# Computed formation energy, effective hole mass, band gap and mean nearest-neighbour distance for crystals of two elements

The following table gives calculated formation energy, effective hole mass, band gap and mean nearest-neighbour distance for 9 crystals of two elements. The calculations used PBE+D3(BJ) and were carried out in the unnamed plane-wave code.

```
crystal  structure  formation energy (eV/atom)  hole mass (mₑ)  band gap (eV)  mean nearest-neighbour distance (Å)
WSe3        P4/ncc                      -0.022             0.6          0.322                               2.3553
InS           C2/m                      -0.613             0.3          0.734                               2.5527
MoSe2     P6_3/mmc                      -0.680             0.9          0.737                               2.5263
GaSe        P6_3mc                      -0.560             0.2          0.833                               2.4592
GaS           R-3m                      -0.731             0.4          1.486                               2.3441
V2O5          Pmmn                      -2.246             3.2          1.848                               1.6957
PbO           Pbcm                      -1.116             2.2          1.979                               2.2586
PbI2          R-3m                      -0.938             0.8          2.213                               3.2395
SiS2          Ibam                      -0.745             1.5          2.611                               2.1417
```

Of the crystals listed, V2O5 has the largest effective hole mass (3.2 mₑ) and GaSe has the smallest effective hole mass (0.2 mₑ). Sorting by effective hole mass and by formation energy gives broadly opposite orders, since crystals with a larger effective hole mass tend to have a lower formation energy. When WSe3 and InS are compared, the tendency is reversed: WSe3 has the larger effective hole mass, 0.6 mₑ against 0.3 mₑ, yet its formation energy is higher, -0.022 eV/atom against -0.613 eV/atom.